### How crystals of space group R3 differ in volume per atom and density

Here are 16 crystals of space group R3, with their volume per atom and density as calculated with PET-MAD-S 1.6 using UPET. Unlike the other columns, the mean atomic mass needs no calculation, since the formula alone fixes it.

| crystal | volume per atom (Å³) | density (g/cm³) | mean atomic mass (u) |
|---|---|---|---|
| Pt4Bi7Sb | 25.469 | 12.85 | 197.1 |
| Ru4SiPb3 | 17.764 | 12.32 | 131.7 |
| Li2WGeTe6 | 26.553 | 6.48 | 103.6 |
| Ru4SiSn3 | 16.275 | 10.06 | 98.6 |
| Ru4SiGe3 | 14.104 | 9.57 | 81.3 |
| Ge7Sn | 22.425 | 5.80 | 78.4 |
| In8AsP7 | 24.002 | 5.23 | 75.6 |
| ScTiBi2O6 | 12.930 | 7.79 | 60.7 |
| Ga2InP3 | 21.998 | 4.37 | 57.9 |
| Ga2In2P3F3 | 20.527 | 4.20 | 51.9 |
| Co3NiSi4 | 10.586 | 6.82 | 43.5 |
| CoNi3Si4 | 10.930 | 6.60 | 43.4 |
| Na2VBiO6 | 12.697 | 5.26 | 40.2 |
| Li2TaVO6 | 9.910 | 5.73 | 34.2 |
| Li2NbSbO6 | 10.396 | 5.18 | 32.5 |
| Li7TaO6 | 9.149 | 4.22 | 23.3 |

Where the density is higher, the mean atomic mass is mostly higher too. The tendency has exceptions, among them CoNi3Si4 and In8AsP7. Although the density of CoNi3Si4 is higher, at 6.60 g/cm³ against 5.23 g/cm³, its mean atomic mass is lower: 43.4 u against 75.6 u.

Heavier atoms would normally mean higher density, but In8AsP7 is less dense than CoNi3Si4 because its atoms take up more room, 24.002 Å³ each against 10.930 Å³. Along Ru4SiGe3 9.57 g/cm³, Ru4SiSn3 10.06 g/cm³, Ru4SiPb3 12.32 g/cm³, with a single element moving down its group, the density goes up without a break. Looking at density alone, Pt4Bi7Sb leads with 12.85 g/cm³, and Ga2In2P3F3 trails with 4.20 g/cm³.